### Table of surface energy, band gap and ionisation energy for films that contain indium

The table lists the surface energy, band gap and ionisation energy of 9 films that contain indium, calculated with PBEsol in GPAW 26.7.0 with local orbitals.

| crystal | crystal structure | film | surface energy (J/m²) | band gap (eV) | ionisation energy (eV) |
|---|---|---|---|---|---|
| In2O3(0001) | R-3c | 7.3 Å | 1.31 | 1.65 | 6.942 |
| Al3InN4(010) | Cm | 6.4 Å | 2.04 | 1.81 | 5.667 |
| InN(11-20) | wurtzite | 7.1 Å | 1.50 | 0.60 | 5.463 |
| In2PN(11-20) | P3m1 | 7.6 Å | 0.54 | 0.71 | 5.230 |
| Ga2InAs3(11-20) | P3m1 | 4.1 Å | 0.53 | 1.60 | 5.134 |
| CuInS2(110) | I-42d | 5.8 Å | 0.60 | 0.92 | 5.071 |
| GaInSbAs(11-20) | P3m1 | 6.4 Å | 0.41 | 0.36 | 4.832 |
| In2BSb3(100) | Imm2 | 4.2 Å | 0.42 | 0.92 | 4.648 |
| GaInBiAs(11-20) | R3m | 8.8 Å | 0.47 | 0.65 | 4.350 |

On the whole, the surface energy and the ionisation energy rise together: where the surface energy is higher, the ionisation energy is mostly higher too. An exception can be seen in GaInBiAs(11-20) and GaInSbAs(11-20). With a surface energy of 0.47 J/m² against 0.41 J/m², GaInBiAs(11-20) has the higher surface energy, and still its ionisation energy is lower: 4.350 eV against 4.832 eV for GaInSbAs(11-20). Of the crystals in the table, In2O3(0001) has the highest ionisation energy (6.942 eV) and GaInBiAs(11-20) has the lowest ionisation energy (4.350 eV).